Crystals of space group P6_3/mmc that contain oxygen: calculated band gap and mean nearest-neighbour distance

We calculated the band gap and mean nearest-neighbour distance of 12 crystals of space group P6_3/mmc that contain oxygen with PW91, using SIESTA 5.4.2, and collect the results in the table below. The column for the mean atomic mass contains values derived from the chemical formulae, not from the calculations. With PW91, calculated band gaps usually fall below the measured ones.

| crystal | band gap (eV) | mean nearest-neighbour distance (Å) | mean atomic mass (u) |
|---|---|---|---|
| InNiO3 | 0.00 | 1.9556 | 44.3 |
| InCoO3 | 0.00 | 1.9771 | 44.4 |
| InFeO3 | 0.00 | 2.0346 | 43.7 |
| MnInO3 | 0.00 | 2.0038 | 43.6 |
| SnO2 | 0.69 | 1.9531 | 50.2 |
| GaCuO2 | 0.75 | 1.9109 | 41.3 |
| NaNbO2 | 1.40 | 2.2112 | 37.0 |
| GeO2 | 1.81 | 1.7488 | 34.9 |
| AlCuO2 | 1.84 | 1.8942 | 30.6 |
| ScInO3 | 2.08 | 2.1048 | 41.6 |
| MgO | 3.15 | 2.0455 | 20.2 |
| SiO2 | 5.95 | 1.6261 | 20.0 |

Each step down the group in the series SiO2 5.95 eV, GeO2 1.81 eV, SnO2 0.69 eV is accompanied by a decrease in the band gap. The mean atomic mass and the band gap are inversely correlated: where the mean atomic mass is higher, the band gap is usually smaller. Comparing SnO2 and InFeO3 shows a deviation from this behaviour, since SnO2 combines a higher mean atomic mass (50.2 u against 43.7 u) with a band gap that is larger (0.69 eV against 0.00 eV). Averaged over the 5 crystals that contain indium, the band gap is 0.42 eV, against 2.23 eV for the others.